Table of mean nearest-neighbour distance and degree of spin polarisation near the Fermi level for crystals that contain gallium

The 8 crystals that contain gallium in the table are listed with their mean nearest-neighbour distance and degree of spin polarisation near the Fermi level. These were obtained from calculations with PBE in VASP. The mean atomic mass is not a calculated result. It follows from the formula.

| crystal | structure | mean nearest-neighbour distance (Å) | mean atomic mass (u) | degree of spin polarisation (%) |
|---|---|---|---|---|
| MnGaPtOs | F-43m | 2.650 | 127.49 | 84.3 |
| GaCoW2 | Heusler | 2.649 | 124.08 | 48.1 |
| DyGa2 | P6/mmm | 2.712 | 100.65 | 87.1 |
| GdGa2Fe | Cmmm | 2.609 | 88.14 | 27.2 |
| HfVGa4 | Pmmm | 2.624 | 84.72 | 15.5 |
| LaScCrGa6 | F-43m | 2.635 | 72.69 | 36.9 |
| CaMn2Ga2 | I4/mmm | 2.642 | 57.88 | 52.3 |
| Mn6Ga2CN | P4/mmm | 2.045 | 49.51 | 36.0 |

- The degree of spin polarisation near the Fermi level ranges from 15.5 % for HfVGa4 to 87.1 % for DyGa2.
- Crystals with a larger mean nearest-neighbour distance mostly have a higher degree of spin polarisation near the Fermi level as well.
- An exception: HfVGa4, with a larger mean nearest-neighbour distance than Mn6Ga2CN (2.624 Å against 2.045 Å), has a degree of spin polarisation near the Fermi level of 15.5 %, which is lower than the 36.0 % of Mn6Ga2CN.
- For MnGaPtOs, the mean nearest-neighbour distance is 2.650 Å and the degree of spin polarisation near the Fermi level is 84.3 %. For HfVGa4, these are 2.624 Å and 15.5 %. The mean nearest-neighbour distance is nearly the same, the degree of spin polarisation near the Fermi level clearly is not.